Minimum direct gap, ionisation energy and electron affinity of films that contain oxygen

We calculated the minimum direct gap, ionisation energy and electron affinity of 17 films that contain oxygen. The method was revTPSS, and the runs were done in VASP. The structures were relaxed beforehand. That was done with r2SCAN.

| crystal | crystal structure | film | minimum direct gap (eV) | ionisation energy (eV) | electron affinity (eV) |
|---|---|---|---|---|---|
| NaIO4(001) | I4_1/a | 8.8 Å | 2.630 | 8.337 | 5.71 |
| HfSiO4(100) | P-42_1m | 4.5 Å | 5.392 | 8.150 | 2.96 |
| ZrHfO4(010) | Pc | 10.5 Å | 4.229 | 7.110 | 2.88 |
| CsClO4(001) | F-43m | 4.0 Å | 5.820 | 6.868 | 1.07 |
| V2O5(010) | Pmmn | 17.5 Å | 1.563 | 6.584 | 5.51 |
| TaRhO4(110) | I4_1md | 9.5 Å | 0.744 | 6.472 | 5.83 |
| SiGeO4(001) | P-42_1m | 11.2 Å | 1.273 | 6.340 | 5.07 |
| SnO2(001) | P4_2/mnm | 8.0 Å | 0.709 | 6.332 | 5.62 |
| PbSO3(010) | P2_1/m | 10.6 Å | 3.255 | 6.100 | 2.84 |
| MgTi2O5(001) | Cmcm | 10.0 Å | 2.787 | 6.035 | 3.61 |
| NaNO2(110) | Imm2 | 6.1 Å | 3.023 | 5.805 | 2.79 |
| Li2SiO3(110) | Cmc2_1 | 14.0 Å | 4.638 | 5.743 | 1.19 |
| MgScGaO4(11-20) | R3m | 4.9 Å | 3.236 | 5.491 | 2.32 |
| ZrO2(100) | P4_2/nmc | 9.0 Å | 3.219 | 5.076 | 1.91 |
| MgSiO3(0001) | R-3 | 9.1 Å | 4.230 | 4.880 | 0.80 |
| Ag4WO4(110) | I4/mmm | 9.9 Å | 1.059 | 4.742 | 3.69 |
| ScTaO4(010) | P-1 | 15.3 Å | 2.510 | 3.492 | 0.98 |

In the table, CsClO4(001) has the largest minimum direct gap. That value is 5.820 eV. At the other end sits SnO2(001), with 0.709 eV. Now compare the electron affinity with the minimum direct gap. Crystals whose electron affinity is larger mostly have a smaller minimum direct gap. This is a tendency, not a strict rule. HfSiO4(100) and ScTaO4(010) break the pattern. The electron affinity of HfSiO4(100) is larger: 2.96 eV against 0.98 eV. But its minimum direct gap is larger: 5.392 eV against 2.510 eV.